Computed ionisation energy and mean nearest-neighbour distance of selected films with (001) faces that contain oxygen

Here we collect calculated ionisation energy and mean nearest-neighbour distance for 11 films with (001) faces that contain oxygen. The calculations used PBE and were run in GPAW.

```
crystal        crystal structure                     film  ionisation energy (eV)  mean nearest-neighbour distance (Å)
AlPO4(001)                  P2_1                    4.5 Å                   8.232                                 1.58
SiO2(001)               P4_12_12                    5.3 Å                   8.040                                 1.59
BiVO4(001)                I4_1/a                    5.9 Å                   7.315                                 1.83
MgGeO3(001)                 C2/m                   17.8 Å                   6.995                                 1.88
Na2SO4(001)                 Fddd                    9.4 Å                   6.943                                 1.75
Al2O3(001)                  C2/m                   11.0 Å                   6.568                                 1.79
ZnO(001)               rock salt                    6.5 Å                   5.170                                 2.14
MgZnCdO3(001)                  –   9 Å, Cd at the surface                   4.482                                 2.13
Mg2ZnO3(001)                Immm                    4.5 Å                   3.918                                 2.10
KNa2AuO2(001)               Pnnm                    5.9 Å                   3.193                                 2.23
Ba2Sr3O5(001)                  –  13 Å, Ba at the surface                   2.282                                 2.57
```

- Crystals with a higher ionisation energy mostly have a smaller mean nearest-neighbour distance, though this is a tendency and not a strict rule.
- Compare BiVO4(001) with Na2SO4(001). Although BiVO4(001) has the higher ionisation energy (7.315 eV versus 6.943 eV), its mean nearest-neighbour distance of 1.83 Å is larger than the 1.75 Å of Na2SO4(001).
- Looking at the ionisation energy column, the largest value is 8.232 eV for AlPO4(001) and the smallest is 2.282 eV for Ba2Sr3O5(001).